Minimum direct gap and formation energy across crystals of space group Cm

This table holds calculated values of the minimum direct gap and formation energy for 13 crystals of space group Cm. The calculations were done in SIESTA at the PBEsol level. Unlike the other columns, the mean atomic mass needs no calculation of the crystal. The formula fixes it.

| crystal | minimum direct gap (eV) | formation energy (eV/atom) | mean atomic mass (u) |
|---|---|---|---|
| Y3AlO6 | 3.877 | -3.443 | 39.0 |
| Sc2AlGaSiO8 | 3.696 | -2.997 | 26.4 |
| Sc2GaInSiO8 | 3.050 | -2.688 | 33.1 |
| YGaInN3 | 1.909 | -0.855 | 52.6 |
| Al2GaIn3N6 | 0.767 | -0.639 | 46.0 |
| K4AgAuSbP | 1.117 | -0.446 | 76.7 |
| Al3InAs4 | 1.342 | -0.377 | 61.9 |
| Ge3Sn2Te3S2 | 0.250 | -0.257 | 90.2 |
| Ge2TeS | 0.427 | -0.189 | 76.2 |
| Ge5Te3S2 | 0.440 | -0.186 | 81.0 |
| Sb2As2Te5Se | 0.192 | -0.075 | 111.0 |
| Si10GeSn | 0.247 | 0.053 | 39.3 |
| Si3Ge3SnC | 0.272 | 0.173 | 54.1 |

The largest minimum direct gap in the table belongs to Y3AlO6 (3.877 eV). The smallest minimum direct gap belongs to Sb2As2Te5Se (0.192 eV). There is a general tendency for the minimum direct gap to be smaller in crystals whose formation energy is higher.

Not every pair follows this. Although Al3InAs4 has a higher formation energy than Al2GaIn3N6 (-0.377 eV/atom against -0.639 eV/atom), its minimum direct gap is larger (1.342 eV against 0.767 eV). If we separate out the 3 crystals that contain oxygen, their minimum direct gap averages 3.541 eV. For the rest, the average is 0.696 eV.

It is worth remembering that not all crystals considered here are known to be makeable. Calculations of this kind cannot settle that, and some exist only on paper.